### Computed lattice parameter c, phonon-limited hole mobility at 300 K and effective hole mass for crystals of space group I-4m2

The values in this table come from r2SCAN calculations in VASP and cover the lattice parameter c, phonon-limited hole mobility at 300 K and effective hole mass of 10 crystals of space group I-4m2. Mobilities combine HSE06 bands (VASP) with GGA electron–phonon couplings (Quantum ESPRESSO).

| crystal | c (Å) | hole mobility at 300 K (cm²/(V s)) | hole mass (mₑ) |
|---|---|---|---|
| MgZn2SeS2 | 16.71 | 34.0 | 0.478 |
| Al3As2P | 16.81 | 184.7 | 0.299 |
| Al2InAsP2 | 17.06 | 220.6 | 0.283 |
| Al2GaAs3 | 17.00 | 244.8 | 0.219 |
| AlGa2As3 | 16.99 | 310.6 | 0.169 |
| AlIn2AsP2 | 17.50 | 311.3 | 0.208 |
| Al3SbAs2 | 17.51 | 569.0 | 0.241 |
| Al2GaSb3 | 18.46 | 596.5 | 0.153 |
| AlB2AsP2 | 15.21 | 1034.3 | 0.288 |
| Al2GaBiAs2 | 17.74 | 2227.1 | 0.118 |

Ranking the crystals by effective hole mass and by phonon-limited hole mobility at 300 K gives broadly opposite orders, with a larger effective hole mass usually meaning a lower phonon-limited hole mobility at 300 K. AlB2AsP2 departs from this tendency: its effective hole mass is larger than that of AlGa2As3 (0.288 mₑ against 0.169 mₑ), yet its phonon-limited hole mobility at 300 K is higher (1034.3 cm²/(V s) against 310.6 cm²/(V s)). MgZn2SeS2 marks the lower end of the phonon-limited hole mobility at 300 K values with 34.0 cm²/(V s), and Al2GaBiAs2 the upper end with 2227.1 cm²/(V s).